We calculated the density and shear modulus of 6 crystals that contain niobium with PET-MAD-S 1.6+D3(BJ), using UPET. The values are collected below.

```
crystal	structure	density (g/cm³)	shear modulus (GPa)
Nb2Br3Cl5	P1	3.81	8.84
NbReMoS6	Cm	5.78	33.43
NbReMo2S8	Imm2	5.57	40.55
TaNbP2	Cc	8.96	102.08
TaNbP2	Pc	8.95	102.77
TaNbP2	P1	8.95	102.77
```

Crystals with a higher density mostly have a higher shear modulus as well. TaNbP2 (Cc) and TaNbP2 (Pc) break the pattern. TaNbP2 (Cc) has the higher density, 8.96 g/cm³ to 8.95 g/cm³, but its shear modulus is lower, 102.08 GPa to 102.77 GPa.

The highest density in the table belongs to TaNbP2 (Cc) (8.96 g/cm³), the lowest to Nb2Br3Cl5 (3.81 g/cm³). Crystals that contain tantalum (3 of them) average 8.95 g/cm³ in density, compared with 5.05 g/cm³ for the remaining entries.